## Calculated ionisation energy and electron affinity for single layers

This table lists the ionisation energy and electron affinity of 12 single layers. All values were calculated with HSE06 in VASP 6.6.1. The geometry of each crystal was relaxed earlier, using LDA.

```
crystal	ionisation energy (eV)	electron affinity (eV)
Zr2Se3S	6.1	5.0
Hf4Se5S3	6.1	4.9
Zr2HfSe6	5.9	4.9
Hf2Se3S	6.1	4.9
HfSe2	5.9	4.8
ScTeCl	7.5	4.5
Zr2PtSe6	5.6	4.4
Sb8TeSe6S5	5.3	4.2
CrGeTe3	5.1	4.2
WMoSe4	5.6	3.4
GeSe	4.3	3.1
PbO	5.4	1.7
```

Crystals with a higher ionisation energy tend to have a larger electron affinity as well. The tendency does not always hold. For ScTeCl the ionisation energy is 7.5 eV, for Zr2HfSe6 it is 5.9 eV. The electron affinity of ScTeCl is 4.5 eV, which is smaller than the 4.9 eV of Zr2HfSe6.

Sb8TeSe6S5 (5.3 eV) and PbO (5.4 eV) are nearly level in the ionisation energy. In the electron affinity they are clearly apart, at 4.2 eV and 1.7 eV. Of all crystals here, ScTeCl has the highest ionisation energy: 7.5 eV. GeSe has the lowest ionisation energy: 4.3 eV.